## Point defects in crystals that contain selenium, calculated outward shift of the neighbours, maximum shift of a host atom and density of states near the Fermi level

For 6 point defects in crystals that contain selenium, the outward shift of the neighbours, maximum shift of a host atom and density of states near the Fermi level were calculated with GFN1-xTB, using tblite. The values are given in the table below.

| crystal | crystal structure | defect | mean outward shift of neighbours (Å) | max. shift of a host atom (Å) | DOS within 0.4 eV of the Fermi level (states/eV per atom) |
|---|---|---|---|---|---|
| Nb5Se4 | I4/m | Nb vacancy (12-fold site), cell of 26 atoms | -0.04 | 0.2 | 1.4 |
| NbW2Se3S3 | – | W vacancy (site 2 of 2), sheet, cell of 26 atoms | -0.12 | 0.4 | 0.5 |
| PtSe2 | CdI2 type | Pt vacancy, −1.5% biaxial strain in the (0001) plane, cell of 26 atoms | 0.23 | 0.2 | 0.4 |
| TaWMo2Se8 | P3m1 | Se vacancy (site 8 of 8), cell of 35 atoms | -0.20 | 0.3 | 0.3 |
| NbMo3Se3S5 | P3m1 | Se-on-S antisite (site 3 of 5), cell of 36 atoms | 0.05 | 0.1 | 0.3 |
| NbW3SeS7 | Pm | S vacancy (site 1 of 7), cell of 23 atoms | -0.21 | 0.3 | 0.2 |

A larger maximum shift of a host atom tends to go with a smaller outward shift of the neighbours in this table. This does not hold for the W vacancy in NbW2Se3S3 and the S vacancy in NbW3SeS7. The maximum shift of a host atom of the W vacancy in NbW2Se3S3 is larger (0.4 Å against 0.3 Å), but its outward shift of the neighbours is larger (-0.12 Å against -0.21 Å).

The largest outward shift of the neighbours in the table is found for the Pt vacancy in PtSe2 (0.23 Å), the smallest for the S vacancy in NbW3SeS7 (-0.21 Å). A mean outward shift of the neighbours of -0.18 Å is found for the 3 crystals that contain tungsten, compared with 0.08 Å for the rest.